For 8 tellurium interstitials, maximum shift of a host atom and gap between filled and empty levels were computed with PBEsol, using VASP 6.6.1, and are collected below.

| crystal | crystal structure | defect | max. shift of a host atom (Å) | gap between filled and empty levels (eV) |
|---|---|---|---|---|
| TeSe5 | C2 | Te interstitial, cell of 37 atoms | 1.8 | 0.152 |
| ZnHg2Te2Se | Imm2 | Te interstitial, cell of 31 atoms | 2.9 | 0.000 |
| SnPb4TeSe4 | R3m | Te interstitial, cell of 31 atoms | 1.2 | 0.032 |
| Hg2TeSe | R3m | Te interstitial, cell of 29 atoms | 1.4 | 0.000 |
| ZrSiTe | P4/nmm | Te interstitial, cell of 25 atoms | 2.2 | 0.000 |
| Cd6TeSe5 | R3 | Te interstitial, cell of 25 atoms | 1.7 | 0.067 |
| Zn2BeHgTe4 | Pm | Te interstitial, cell of 33 atoms | 1.5 | 0.806 |
| ZnHgTeSe | R3m | Te interstitial, cell of 29 atoms | 2.4 | 0.427 |

The Te interstitial in ZnHg2Te2Se has the largest maximum shift of a host atom of the set, 2.9 Å, while the smallest maximum shift of a host atom is that of the Te interstitial in SnPb4TeSe4, 1.2 Å. Knowing the gap between filled and empty levels of a crystal here says little about its maximum shift of a host atom. Averaged over the 3 crystals that contain zinc, the maximum shift of a host atom is 2.3 Å. The remaining crystals average 1.7 Å.